Table of formation energy and volume per atom for crystals of four elements

Using CP2K and LDA, we obtained the formation energy and volume per atom of 11 crystals of four elements, listed in the table that follows.

```
crystal      structure  formation energy (eV/atom)  volume per atom (Å³)
In3TlBi2Sb2         Cm                        0.01                 35.67
Ga2InBiSb2        P3m1                       −0.07                 30.68
MgPbSeS           Pmm2                       −0.72                 29.23
AlIn4Sb4As        P4mm                        0.08                 26.29
Al3Ga3SbAs5       P3m1                       −0.36                 23.19
ScBi2SbS6          R3m                       −0.78                 22.93
Al3GaAs2P2          Pm                       −0.52                 21.09
Ga3AsPN           P3m1                       −0.25                 17.55
GaB5P2N4          Amm2                       −0.42                 11.82
Sc2GaInN4         Cmmm                       −1.22                 10.93
Sc2Al2GaN5        R-3m                       −1.64                  9.45
```

As a rule, though not a strict one, the volume per atom increases along with the formation energy. One exception is given by Ga3AsPN and MgPbSeS: the formation energy is higher for Ga3AsPN (−0.25 eV/atom) than for MgPbSeS (−0.72 eV/atom), while the volume per atom is smaller for Ga3AsPN (17.55 Å³) than for MgPbSeS (29.23 Å³). The tendency also fails for GaB5P2N4 compared with ScBi2SbS6. The formation energy of GaB5P2N4 is higher (−0.42 eV/atom against −0.78 eV/atom), and yet its volume per atom is smaller than that of ScBi2SbS6 (11.82 Å³ against 22.93 Å³). Of the crystals listed, 3 contain scandium. Their formation energy averages −1.21 eV/atom, against −0.28 eV/atom for the remaining ones. The formation energy is highest for AlIn4Sb4As (0.08 eV/atom) and lowest for Sc2Al2GaN5 (−1.64 eV/atom).